A table of films that contain oxygen and their minimum direct gap, ionisation energy and electron affinity

We calculated the minimum direct gap, ionisation energy and electron affinity for 14 films that contain oxygen with PBE0@PBE in GPAW, and the results are listed below. The crystal structures themselves come from an earlier relaxation with r2SCAN, a separate method.

| crystal | crystal structure | film | minimum direct gap (eV) | ionisation energy (eV) | electron affinity (eV) |
|---|---|---|---|---|---|
| HfO2(001) | Pbca | 10.1 Å | 6.2 | 8.816 | 2.619 |
| Li2SiO3(110) | Cmc2_1 | 9.3 Å | 6.6 | 7.395 | 0.863 |
| SnO2(001) | P4_2/mnm | 4.8 Å | 3.0 | 7.970 | 5.217 |
| Ba2YTaO6(110) | Fm-3m | 8.9 Å | 4.4 | 6.861 | 2.414 |
| SnSiO4(010) | Cmmm | 12.9 Å | 4.2 | 8.982 | 4.826 |
| SiGeO4(110) | C222_1 | 10.0 Å | 6.5 | 9.747 | 3.295 |
| NaIO4(001) | I4_1/a | 11.7 Å | 5.1 | 9.939 | 4.866 |
| Li5AlO4(010) | Pmmn | 6.4 Å | 5.3 | 6.456 | 1.194 |
| La2SO2(10-11) | P-3m1 | 6.2 Å | 5.2 | 5.840 | 0.731 |
| In2O3(010) | Pbcn | 11.0 Å | 2.3 | 8.050 | 5.720 |
| Ta2O5(010) | Cmmm | 19.5 Å | 4.5 | 7.213 | 3.712 |
| HfSnO4(001) | P2_1/c | 5.3 Å | 5.0 | 8.514 | 3.516 |
| ZnO(110) | zinc blende | 11.3 Å | 3.4 | 7.817 | 4.378 |
| NaNbO3(11-20) | R3c | 11.0 Å | 5.2 | 8.048 | 2.854 |

The minimum direct gap and the electron affinity tend to move in opposite directions: where the minimum direct gap is larger, the electron affinity is mostly smaller. The trend is not followed by SiGeO4(110) and La2SO2(10-11). The minimum direct gap of SiGeO4(110) is larger (6.5 eV, against 5.2 eV for La2SO2(10-11)), while the electron affinity of SiGeO4(110), at 3.295 eV, is larger than the 0.731 eV of La2SO2(10-11). The largest minimum direct gap belongs to Li2SiO3(110) (6.6 eV), and the smallest to In2O3(010) (2.3 eV).